Using PET-OMAD-S+D3(BJ) as implemented in UPET 0.3.1, we obtain the distance to the site's neighbours and change in volume per atom of 13 point defects in crystals that contain indium, shown in the table.

| crystal | crystal structure | defect | mean distance to neighbours (Å) | change in volume (%) |
|---|---|---|---|---|
| Ga2In2TeSe3 | Cm | Br-doped, +1% biaxial strain in the (100) plane, cell of 32 atoms | 2.788 | 0.5 |
| In5Sb2As3 | R3m | 20% Pb | 2.718 | 3.7 |
| AlIn6As5P2 | Cm | 16.7% Pb | 2.714 | 2.4 |
| Al2GaInP4 | P-4m2 | 12.5% Bi | 2.613 | 5.2 |
| CuInS2 | I-42d | As-doped, cell of 32 atoms | 2.557 | 1.5 |
| InB2P3 | R3 | 12.5% Sn | 2.529 | 5.8 |
| InN | wurtzite | 4.17% S | 2.480 | 2.0 |
| InCuSe2 | I-42d | Zn-doped, cell of 40 atoms | 2.433 | 0.8 |
| YScInN3 | I4mm | 6.67% O | 2.359 | 0.0 |
| AlIn5As2N4 | Cm | Zn-doped, cell of 36 atoms | 2.330 | 0.3 |
| GaInP2 | R3m | S-doped, cell of 28 atoms | 2.199 | 0.0 |
| AlGa6InN8 | P-42m | 6.25% C | 1.981 | 0.7 |
| Ga3InCu4O8 | P2/m | Si-doped, cell of 32 atoms | 1.838 | -1.5 |

With 2.788 Å, Br-doped Ga2In2TeSe3 tops the table in distance to the site's neighbours, and Si-doped Ga3InCu4O8 comes last with 1.838 Å. The distance to the site's neighbours and the change in volume per atom follow a common tendency, with a larger distance to the site's neighbours generally going with a larger change in volume per atom. The tendency does not hold for Br-doped Ga2In2TeSe3 and InB2P3 with 12.5% Sn. With a distance to the site's neighbours of 2.788 Å, Br-doped Ga2In2TeSe3 exceeds InB2P3 with 12.5% Sn (2.529 Å) in this respect, but its change in volume per atom of 0.5 % is smaller than that of InB2P3 with 12.5% Sn, which is 5.8 %. YScInN3 with 6.67% O also departs from the trend. It has the larger distance to the site's neighbours (2.359 Å against 1.981 Å for AlGa6InN8 with 6.25% C), yet its change in volume per atom is smaller (0.0 % against 0.7 %). The change in volume per atom separates As-doped CuInS2 (1.5 %) clearly from InB2P3 with 12.5% Sn (5.8 %), even though their values of distance to the site's neighbours are nearly equal at 2.557 Å and 2.529 Å.